For each of 8 films that contain cobalt, the table shows the mean nearest-neighbour distance, work function and net spin moment per atom. These are calculated values (optB88-vdW, SIESTA 5.4.2).

```
crystal         crystal structure                    film  mean nearest-neighbour distance (Å)  work function (eV)  net moment per atom (μB)
CoNi(10-10)                  R-3m                   3.5 Å                                 2.38                 4.5                     1.283
CoNiCu(010)                  Imm2                   8.8 Å                                 2.45                 4.7                     0.773
Fe2Co3Si4(111)                  –  9 Å, Fe at the surface                                 2.29                 3.7                     0.681
Co2B(101)                       –   8 Å, B at the surface                                 2.09                 4.7                     0.652
Co10B3C2(101)                   –   8 Å, C at the surface                                 2.03                 4.5                     0.649
Co10B3P2(101)                   –   8 Å, P at the surface                                 2.10                 4.9                     0.623
TiCoCu(001)                     –  9 Å, Co at the surface                                 2.39                 4.1                     0.137
Co3W2Si4(111)                   –   9 Å, W at the surface                                 2.33                 4.0                     0.099
```

There is no obvious link between the work function and the net spin moment per atom here. By net spin moment per atom, CoNi(10-10) comes out on top with 1.283 μB and Co3W2Si4(111) at the bottom with 0.099 μB.